Computed transverse speed of sound, maximum zone-centre phonon frequency without LO shift and elastic constant C12 of crystals that contain iron

The table lists 8 crystals that contain iron with their transverse speed of sound, maximum zone-centre phonon frequency without LO shift and elastic constant C12. All values were calculated with CHGNet 0.3.0 in the chgnet package.

<table>
<tr><th>crystal</th><th>structure</th><th>transverse speed of sound (km/s)</th><th>max. phonon at Γ, no LO shift (cm⁻¹)</th><th>C12 (GPa)</th></tr>
<tr><td>FeCuSO</td><td>P3m1</td><td>1.02</td><td>311.5</td><td>82.83</td></tr>
<tr><td>FeNi</td><td>P4/mmm</td><td>1.84</td><td>154.8</td><td>43.74</td></tr>
<tr><td>FeSi</td><td>P2_13</td><td>2.17</td><td>216.4</td><td>84.49</td></tr>
<tr><td>Fe3SbO7</td><td>R3m</td><td>2.27</td><td>711.8</td><td>76.57</td></tr>
<tr><td>Ba2TaFeO6</td><td>P4/mmm</td><td>3.01</td><td>616.0</td><td>92.60</td></tr>
<tr><td>Ba2NbFeO6</td><td>P4/mmm</td><td>3.18</td><td>643.7</td><td>90.42</td></tr>
<tr><td>Ba2VFeO6</td><td>P4/mmm</td><td>3.19</td><td>577.4</td><td>101.10</td></tr>
<tr><td>La3Al2FeO9</td><td>P4/mmm</td><td>3.67</td><td>665.6</td><td>130.78</td></tr>
</table>

- The highest transverse speed of sound in the table belongs to La3Al2FeO9, at 3.67 km/s. The lowest belongs to FeCuSO, at 1.02 km/s.
- In most cases, the crystal with the higher transverse speed of sound also has the higher elastic constant C12. Some pairs break this pattern.
- Against the trend, the elastic constant C12 of FeNi is lower than that of FeCuSO, at 43.74 GPa against 82.83 GPa. This holds although the transverse speed of sound of FeNi is higher, at 1.84 km/s against 1.02 km/s.